## Computed Poisson's ratio, elastic constant C44 and longitudinal speed of sound for crystals that contain strontium

Listed below are Poisson's ratio, elastic constant C44 and longitudinal speed of sound of 7 crystals that contain strontium. Every value was calculated with PET-OMAD-S+D3(BJ) using UPET 0.3.1.

| crystal | Poisson's ratio | C44 (GPa) | longitudinal speed of sound (km/s) |
|---|---|---|---|
| SrSnO3 (cubic perovskite) | 0.2487 | 82.20 | 6.68 |
| SrS (rock salt) | 0.2478 | 23.59 | 5.15 |
| SrCaPBr (P4/mmm) | 0.2575 | 20.33 | 4.90 |
| SrSe (rock salt) | 0.2649 | 18.94 | 4.36 |
| SrCaAsBr (P4/mmm) | 0.2305 | 16.90 | 4.11 |
| SrCl2 (fluorite) | 0.3287 | 11.18 | 4.38 |
| NaSrIn3P4 (P-43m) | 0.3889 | 10.41 | 4.16 |

- Of the crystals in the table, SrSnO3 has the highest elastic constant C44, 82.20 GPa, and NaSrIn3P4 the lowest elastic constant C44, 10.41 GPa.
- Crystals with a higher elastic constant C44 mostly have a higher longitudinal speed of sound as well, though not without exceptions.
- Compare SrSe with SrCl2: SrSe has the higher elastic constant C44, 18.94 GPa against 11.18 GPa, and still its longitudinal speed of sound (4.36 km/s) is lower than that of SrCl2 (4.38 km/s).